To get a feel for how such data can be read, we start from a table of 6 crystals that contain oxygen. Their volume per atom, band gap and density were calculated with PBE+D3(BJ)+SOC in the unnamed code. The mean atomic mass in the table is not a result of the calculations. It follows directly from the chemical formula.

| crystal | structure | volume per atom (Å³) | band gap (eV) | mean atomic mass (u) | density (g/cm³) |
|---|---|---|---|---|---|
| SiO2 | P4_2/mnm | 7.9 | 5.30 | 20.03 | 4.208 |
| ZrO2 | P4_2/mnm | 12.9 | 3.60 | 41.07 | 5.298 |
| TiO2 | P4_2/mnm | 10.5 | 1.87 | 26.62 | 4.228 |
| WSiO5 | I4mm | 14.8 | 1.60 | 41.70 | 4.666 |
| GeO2 | P4_2/mnm | 9.6 | 1.41 | 34.88 | 6.044 |
| SnO2 | P4_2/mnm | 12.4 | 0.85 | 50.24 | 6.745 |

There is a clear trend between the volume per atom and the mean atomic mass. On the whole, the crystals with a larger volume per atom also show a higher mean atomic mass. Not every pair follows the trend, however. ZrO2 has a larger volume per atom than SnO2, with 12.9 Å³ compared with 12.4 Å³, but its mean atomic mass of 41.07 u is lower than the 50.24 u of SnO2. Reading down the column, we find that the volume per atom is largest for WSiO5, at 14.8 Å³, and smallest for SiO2, at 7.9 Å³.